The table lists the band gap and effective hole mass of 6 crystals that contain zirconium, calculated with PBE+D3(BJ) in GPAW. The mean atomic mass is not a calculated result but follows directly from the formula.

| crystal | mean atomic mass (u) | band gap (eV) | hole mass (mₑ) |
|---|---|---|---|
| ZrHf2SeS5 (P3m1) | 76 | 0.375 | 0.31 |
| ZrHfSeS3 (Pm) | 74 | 0.563 | 0.60 |
| ZrTiI2N2 (Pmm2) | 70 | 0.424 | 0.30 |
| ZrPtS4 (P3m1) | 69 | 0.371 | 1.13 |
| Zr5SeS9 (P3m1) | 55 | 0.318 | 0.31 |
| ZrTiSeS5 (Pm) | 47 | 0.499 | 0.62 |

In this set, Zr5SeS9 has the smallest band gap, 0.318 eV, and ZrHfSeS3 the largest, 0.563 eV. The mean atomic mass does not follow the band gap in any clear way here. Results with PBE+D3(BJ) usually underestimate band gaps relative to measurement.